Here 11 chlorine vacancies are set side by side by their outward shift of the neighbours, defect formation energy and maximum shift of a host atom. Every value was computed with PBE using GPAW.

| crystal | crystal structure | defect | mean outward shift of neighbours (Å) | defect formation energy (eV) | max. shift of a host atom (Å) |
|---|---|---|---|---|---|
| BaClF | P4/nmm | Cl vacancy, cell of 23 atoms | 0.0 | 4.5 | 0.02 |
| Na2BrCl | R-3m | Cl vacancy, cell of 27 atoms | 0.0 | 4.4 | 0.03 |
| CsK3Cl4 | Pm-3m | Cl vacancy (next to 6 K), cell of 31 atoms | 0.1 | 4.4 | 0.08 |
| Tl3Br2Cl | P-6m2 | Cl vacancy, −2.4% biaxial strain in the (0001) plane, cell of 23 atoms | -0.1 | 3.1 | 0.15 |
| BaCl2 | Pnma | Cl vacancy (12-fold site), cell of 23 atoms | -0.1 | 0.4 | 0.16 |
| Cs2PdCl4 | P4/mmm | Cl vacancy, cell of 27 atoms | 0.2 | 2.3 | 0.31 |
| Rb2TeCl6 | Fm-3m | Cl vacancy, cell of 35 atoms | -0.3 | 1.8 | 0.34 |
| Li5CuCl6 | P3m1 | Cl vacancy (site 4 of 6), cell of 35 atoms | -0.2 | 4.2 | 0.63 |
| Ca2SnPCl3 | P4/mmm | Cl vacancy (next to 2 Ca and 2 Sn), cell of 27 atoms | -0.3 | 2.9 | 0.77 |
| ZrBrCl | P4/nmm | Cl vacancy, cell of 23 atoms | -0.8 | 0.3 | 0.82 |
| NaAgCl2 | P2/m | Cl vacancy (site 3 of 4), cell of 23 atoms | -0.4 | 2.6 | 1.01 |

Broadly speaking, a larger maximum shift of a host atom goes hand in hand with a smaller outward shift of the neighbours in this table. Not every crystal follows suit. Although the Cl vacancy in Cs2PdCl4 exceeds the Cl vacancy in BaClF in maximum shift of a host atom, with 0.31 Å against 0.02 Å, its outward shift of the neighbours of 0.2 Å is larger than that of the Cl vacancy in BaClF, which is 0.0 Å. At one end of the range stands the Cl vacancy in Cs2PdCl4, whose outward shift of the neighbours of 0.2 Å is the largest here. At the other end is the Cl vacancy in ZrBrCl, with -0.8 Å. All defects are taken as neutral, with energies given for atoms exchanged with the pure elements.